# Computed density of states near the Fermi level and work function of films that contain zirconium

The table holds calculated density of states near the Fermi level and work function. It covers 14 films that contain zirconium. The method is revPBE, and the program is SIESTA 5.4.2. The crystal structures were relaxed with PBEsol before these calculations.

| crystal | crystal structure | film | DOS within 0.2 eV of the Fermi level (states/eV per atom) | work function (eV) |
|---|---|---|---|---|
| ZrTiCoSi2(100) | I-4m2 | 5.6 Å | 0.781 | 3.517 |
| ZrVP(100) | Pnma | 6.6 Å | 0.757 | 4.085 |
| ZrPtSi2(010) | Pmc2_1 | 13.8 Å | 0.630 | 2.284 |
| ZrMoC2(001) | – | 9 Å, Mo at the surface | 0.547 | 3.765 |
| ZrTi2N2O(110) | I4mm | 4.4 Å | 0.544 | 1.727 |
| ZrHfN2(11-20) | P-6m2 | 7.9 Å | 0.529 | 3.142 |
| Zr2CS(11-20) | P6_3/mmc | 6.8 Å | 0.519 | 2.892 |
| ZrHfTiN3(010) | Imm2 | 4.4 Å | 0.448 | 1.720 |
| Sc2ZrN3(110) | – | 10 Å, Zr at the surface | 0.378 | 2.209 |
| ZrN(10-10) | NiAs type | 11.0 Å | 0.364 | 3.330 |
| ZrVC2(001) | – | 9 Å, V at the surface | 0.325 | 4.344 |
| Zr2AlN3(001) | I4/mmm | 13.3 Å | 0.318 | 0.655 |
| ZrC(001) | – | 9 Å, Zr at the surface | 0.158 | 3.490 |
| ZrHfC2(001) | – | 9 Å, Hf at the surface | 0.156 | 3.702 |

The density of states near the Fermi level ranges from 0.156 states/eV per atom for ZrHfC2(001) to 0.781 states/eV per atom for ZrTiCoSi2(100). The work function does not follow the density of states near the Fermi level in any clear way here.

For the 5 crystals that contain carbon, the density of states near the Fermi level averages 0.341 states/eV per atom. For all others it averages 0.528 states/eV per atom. ZrMoC2(001) and ZrTi2N2O(110) share almost the same density of states near the Fermi level: 0.547 states/eV per atom against 0.544 states/eV per atom. Their work function differs clearly: 3.765 eV against 1.727 eV.